Listed below are the formation energy and effective hole mass of 8 crystals that contain sulfur. All values were obtained from SOGGA calculations in VASP.

| crystal | formation energy (eV/atom) | hole mass (mₑ) |
|---|---|---|
| Zn3CdSeS3 (R3m) | -0.67 | 0.34 |
| Ba2Ca2BiAsS (I4mm) | -1.30 | 0.18 |
| Zn3BeSeS3 (R3m) | -0.77 | 0.44 |
| Al4SeC2S (I-4) | -0.41 | 0.43 |
| Zn3HgSeS3 (R3m) | -0.57 | 0.27 |
| MgZn2SeS2 (I-4m2) | -0.90 | 0.41 |
| Zn2BeSeS2 (I-4m2) | -0.76 | 0.37 |
| In4SeC2S (I-4) | 0.21 | 0.14 |

The data give no indication of a systematic dependence of the formation energy on the effective hole mass.